Calculations with MACE-MPA-0 in MACE gave the elastic constant C44 and Debye temperature listed here for 14 crystals that contain platinum.

<table>
<tr><th>crystal</th><th>structure</th><th>C44 (GPa)</th><th>elastic Debye temperature (K)</th></tr>
<tr><td>PtRh5B6</td><td>R32</td><td>139</td><td>468.0</td></tr>
<tr><td>Nb2Co3Pt3</td><td>P-4m2</td><td>134</td><td>394.2</td></tr>
<tr><td>MnFe7Ni5Pt</td><td>P4mm</td><td>115</td><td>442.0</td></tr>
<tr><td>FeCoPt</td><td>I4mm</td><td>106</td><td>355.9</td></tr>
<tr><td>Mg2TaPt3</td><td>P4/mmm</td><td>92</td><td>297.1</td></tr>
<tr><td>Cu3Pt</td><td>Cu3Au type</td><td>90</td><td>306.4</td></tr>
<tr><td>Nb2PtRu</td><td>P4/mmm</td><td>71</td><td>301.6</td></tr>
<tr><td>CuAgPt2</td><td>P4/mmm</td><td>64</td><td>244.0</td></tr>
<tr><td>CoNiCu3Pt</td><td>P3m1</td><td>51</td><td>344.1</td></tr>
<tr><td>Au8Pt</td><td>I4/mmm</td><td>33</td><td>149.1</td></tr>
<tr><td>Y2Pt2SbAs</td><td>R3m</td><td>27</td><td>222.1</td></tr>
<tr><td>Pt3PO4F3</td><td>R3</td><td>26</td><td>199.4</td></tr>
<tr><td>Cd2Pt</td><td>antifluorite</td><td>16</td><td>140.1</td></tr>
<tr><td>Zn2Pt</td><td>antifluorite</td><td>15</td><td>148.9</td></tr>
</table>

PtRh5B6 has the highest Debye temperature, 468.0 K, while Cd2Pt has the lowest, 140.1 K. The Debye temperature and the elastic constant C44 tend to rise together: a higher Debye temperature usually goes with a higher elastic constant C44. Compare CoNiCu3Pt and Mg2TaPt3: the Debye temperature is 344.1 K for CoNiCu3Pt and 297.1 K for Mg2TaPt3, while the elastic constant C44 is 51 GPa and 92 GPa. So the crystal with the higher Debye temperature here has the lower elastic constant C44.